### How crystals of space group Fm-3m that contain cadmium compare in band gap and lattice parameter a

For 6 crystals of space group Fm-3m that contain cadmium, we calculated the band gap and lattice parameter a. The calculations used r2SCAN and were carried out in the unnamed code.

| crystal | band gap (eV) | a (Å) |
|---|---|---|
| YNbCd2O6 | 0.00 | 8.2499 |
| Sr2CdWO6 | 3.41 | 8.2266 |
| ZrHfCd2O6 | 0.00 | 8.1715 |
| MgCd2TeO6 | 0.64 | 7.7568 |
| TiCd2SiO6 | 1.15 | 7.4040 |
| YCd3 | 0.00 | 7.1302 |

The lattice parameter a is largest for YNbCd2O6 (8.2499 Å) and smallest for YCd3 (7.1302 Å). In this table, the lattice parameter a and the band gap show no clear relation. The lattice parameter a barely separates YNbCd2O6 (8.2499 Å) from Sr2CdWO6 (8.2266 Å). The band gap does, at 0.00 eV and 3.41 eV.